This table shows the minimum direct gap and formation energy of 12 crystals that contain lead. None of the values is measured: all were calculated in GPAW with PBEsol.

| crystal | structure | minimum direct gap (eV) | formation energy (eV/atom) |
|---|---|---|---|
| ZrHf2Pb3O9 | Cm | 3.0 | -2.558 |
| HfTi2Pb3O9 | Cmmm | 2.1 | -2.400 |
| Ti2SnPb3O9 | Pm | 2.2 | -2.057 |
| Ti2SnPb3O9 | P4/mmm | 1.7 | -2.036 |
| CsPbBr3 | Pnma | 2.8 | -1.436 |
| SnPbO3 | cubic perovskite | 2.6 | -1.431 |
| RbPb2I5 | I4/mcm | 1.9 | -1.046 |
| YInPb2Se5 | Cmc2_1 | 1.3 | -0.893 |
| ZrCu2PbS4 | Pm | 0.4 | -0.797 |
| Zn3Pb3SeS5 | P3m1 | 1.2 | -0.506 |
| Cd2PbSe3 | Imm2 | 1.6 | -0.445 |
| SiPbP2 | P3m1 | 0.9 | 0.051 |

Crystals with a higher formation energy tend to have a smaller minimum direct gap. The tendency is not without exceptions. Compare CsPbBr3 with HfTi2Pb3O9: the formation energy of CsPbBr3, -1.436 eV/atom, is higher than the -2.400 eV/atom of HfTi2Pb3O9, and yet the minimum direct gap of CsPbBr3, 2.8 eV, is larger than that of HfTi2Pb3O9, 2.1 eV. Among the crystals, 5 contain oxygen. Their mean minimum direct gap is 2.3 eV, against 1.4 eV for the other crystals. The minimum direct gap ranges from 0.4 eV for ZrCu2PbS4 to 3.0 eV for ZrHf2Pb3O9.